Table: minimum optical phonon frequency, mean nearest-neighbour distance, elastic constant C33 and formation energy of crystals of three elements

The table lists minimum optical phonon frequency, mean nearest-neighbour distance, elastic constant C33 and formation energy for 10 crystals of three elements. All values were calculated with MACE-MPA-0 in MACE.

| crystal | structure | min. optical phonon at Γ (cm⁻¹) | mean nearest-neighbour distance (Å) | C33 (GPa) | formation energy (eV/atom) |
|---|---|---|---|---|---|
| NbAl2Co | I-4m2 | 106 | 2.70 | 159.0 | -0.237 |
| CoPtSi | P3m1 | 98 | 2.34 | 179.4 | -0.442 |
| MgBe4Au3 | R3 | 64 | 2.43 | 172.2 | -0.101 |
| Al6P2C3 | R-3m | 63 | 2.09 | 297.0 | -0.196 |
| Pb2SeS | R-3m | 38 | 3.04 | 65.7 | -0.558 |
| CuAg2Sn3 | P6_3/mmc | 31 | 2.75 | 88.4 | 0.021 |
| Ir4SiGe3 | I4mm | 18 | 2.52 | 289.1 | -0.193 |
| Tl2ICl | P4/mmm | -39 | 3.45 | 34.1 | -0.931 |
| Y2Se2S | P-6m2 | -51 | 2.79 | 124.1 | -1.715 |
| InGe2N | P6_3/mmc | -228 | 2.47 | 56.6 | 0.372 |

Mean nearest-neighbour distance and elastic constant C33 tend to move in opposite directions. Where the mean nearest-neighbour distance is larger, the elastic constant C33 is usually lower. The tendency does not hold for Y2Se2S and InGe2N. The mean nearest-neighbour distance is 2.79 Å for Y2Se2S and 2.47 Å for InGe2N. The elastic constant C33 is 124.1 GPa for Y2Se2S and 56.6 GPa for InGe2N, so higher for Y2Se2S. The same happens with Ir4SiGe3 and MgBe4Au3. Here Ir4SiGe3 has a larger mean nearest-neighbour distance of 2.52 Å, while MgBe4Au3 has 2.43 Å. Still, the elastic constant C33 of Ir4SiGe3 is higher: 289.1 GPa, compared with 172.2 GPa for MgBe4Au3. The highest elastic constant C33 in the table belongs to Al6P2C3. The lowest belongs to Tl2ICl. The mean nearest-neighbour distance of MgBe4Au3 is 2.43 Å. For InGe2N, it is 2.47 Å, nearly the same. But the elastic constant C33 values are 172.2 GPa and 56.6 GPa.

In this table, imaginary phonon frequencies are written as negative numbers. If any are present, the structure is not stable in this form.